For 11 point defects in crystals that contain silicon, the table lists substitution energy and distance to the site's neighbours. These are calculated values, obtained with PBEsol in the unnamed plane-wave code.

| crystal | crystal structure | defect | substitution energy (eV) | mean distance to neighbours (Å) |
|---|---|---|---|---|
| NiSi2 | fluorite | Pb-doped, cell of 48 atoms | 6.20 | 2.702 |
| TiSi2 | Cmcm | Nb-doped, cell of 30 atoms | 0.45 | 2.675 |
| WSi2 | I4/mmm | Ir-doped, cell of 27 atoms | 2.69 | 2.621 |
| ZnSiP2 | I-42d | Sb-doped, cell of 32 atoms | 2.17 | 2.546 |
| Ni3Si | Cu3Au type | Sb-doped, cell of 32 atoms | 1.67 | 2.540 |
| CoSi2 | fluorite | Na-doped, cell of 24 atoms | 3.52 | 2.442 |
| UOs2Si2 | I4/mmm | As-doped, cell of 40 atoms | 0.79 | 2.429 |
| Si | diamond | Mo-doped, cell of 54 atoms | 3.25 | 2.425 |
| Zr3SiGe2N8 | Imm2 | Bi-doped, cell of 28 atoms | 6.76 | 2.334 |
| TaSi4C5 | P3m1 | Ga-doped, cell of 40 atoms | -0.14 | 2.029 |
| MgSiO3 | R-3 | Ga-doped, cell of 40 atoms | 5.12 | 1.962 |

As far as this table goes, knowing the distance to the site's neighbours of a crystal tells you little about its substitution energy. With a distance to the site's neighbours of 2.702 Å, Pb-doped NiSi2 is very close to Nb-doped TiSi2 at 2.675 Å. Their substitution energy is another matter, at 6.20 eV and 0.45 eV respectively.

For clarity, the defects are neutral and their energies assume atoms are exchanged with the pure elements.